# The densities of states near the Fermi level of crystals that contain tantalum

Calculations with PBEsol in FLEUR MaX-R8.1 provide the densities of states near the Fermi level of 10 crystals that contain tantalum, which are set out in the table below. The crystal structures used in these calculations had previously been relaxed with r2SCAN. It should be kept in mind that the mean atomic mass is determined by the formula and is not an outcome of the calculations.

| crystal | structure | DOS within 0.2 eV of the Fermi level (states/eV per atom) | mean atomic mass (u) |
|---|---|---|---|
| TaV2N3 | R32 | 0.1 | 54 |
| ZrTaNbSi6 | P2 | 0.2 | 59 |
| TaAl3 | I4/mmm | 0.2 | 65 |
| HfTaNbN3 | P3m1 | 0.4 | 82 |
| Ta2WMoP4 | P3m1 | 0.4 | 96 |
| TaO | rock salt | 0.7 | 98 |
| TaAlRu2 | P4/mmm | 0.2 | 103 |
| TaWMo4 | Cmmm | 0.5 | 125 |
| TaPd | R-3m | 0.9 | 144 |
| Ta5V | Cmmm | 1.5 | 159 |

Within this set, Ta5V has the highest density of states near the Fermi level, at 1.5 states/eV per atom, whereas TaV2N3 has the lowest density of states near the Fermi level, at 0.1 states/eV per atom. Looking across the table, the density of states near the Fermi level is mostly higher where the mean atomic mass is higher, even if this does not hold for every pair of crystals. TaAlRu2 runs against this tendency: its mean atomic mass of 103 u is higher than that of HfTaNbN3 (82 u), yet its density of states near the Fermi level, 0.2 states/eV per atom, is lower than the 0.4 states/eV per atom found for HfTaNbN3.